Listed here are 11 crystals with the cubic perovskite structure together with their minimum direct gap and lattice parameter a, which were computed with PBEsol+D3 using SIESTA 5.4.2. The mean atomic mass needs no calculation of the crystal and is obtained from the formula alone.

```
crystal  minimum direct gap (eV)  mean atomic mass (u)  a (Å)
AlBiO3                      1.90                  56.8   3.75
KPbF3                       2.77                  60.7   4.73
KHgF3                       3.38                  59.3   4.47
LaAlO3                      3.54                  42.8   3.76
SrSiO3                      3.59                  32.7   3.65
CsCdF3                      4.39                  60.5   4.45
RbCdF3                      4.63                  51.0   4.40
KCdF3                       4.73                  41.7   4.37
CaSiO3                      4.91                  23.2   3.57
NaMgF3                      6.42                  20.9   3.92
KMgF3                       7.46                  24.1   3.98
```

There is a general tendency for the lattice parameter a to be larger in crystals whose mean atomic mass is higher. AlBiO3 and KCdF3 go against this: AlBiO3 has the higher mean atomic mass of the two (56.8 u against 41.7 u), yet its lattice parameter a is smaller (3.75 Å against 4.37 Å).

The 4 crystals that contain oxygen have a mean lattice parameter a of 3.68 Å, while the remaining ones average 4.33 Å. Among the entries, KPbF3 has the largest lattice parameter a at 4.73 Å, while CaSiO3 has the smallest, at 3.57 Å.